This table collects calculated effective electron mass, effective hole mass and minimum direct gap for 6 crystals that contain beryllium. The calculations used PBEsol+D3(BJ) and were carried out in GPAW 26.7.0. The calculations use geometries relaxed earlier with PBEsol. The mean atomic mass is computed from the formula and is not an output of the calculations.

```
crystal     electron mass (mₑ)  mean atomic mass (u)  hole mass (mₑ)  minimum direct gap (eV)
ZnBeS2                     0.5                 34.63           0.543                    3.138
MgBeCd2Te4                 0.1                 96.07           0.287                    1.188
MgZn2BeTe4                 0.1                 84.31           0.313                    1.632
CaBeSeS                    0.3                 40.03           1.108                    1.589
ZnBeCdTe3                  0.1                 94.93           0.253                    1.170
BeCdSeS                    0.1                 58.11           0.342                    0.947
```

Across the table, CaBeSeS is at the top end of the effective hole mass range with 1.108 mₑ, and ZnBeCdTe3 is at the bottom end with 0.253 mₑ. There is an inverse tendency: where the mean atomic mass is higher, the effective hole mass is usually smaller. One exception is MgBeCd2Te4 compared with ZnBeCdTe3. Its mean atomic mass of 96.07 u exceeds the 94.93 u of ZnBeCdTe3, while its effective hole mass of 0.287 mₑ is larger than the 0.253 mₑ of ZnBeCdTe3. Of the crystals listed, 3 contain sulfur. Their mean effective hole mass is 0.664 mₑ, while the others average 0.284 mₑ.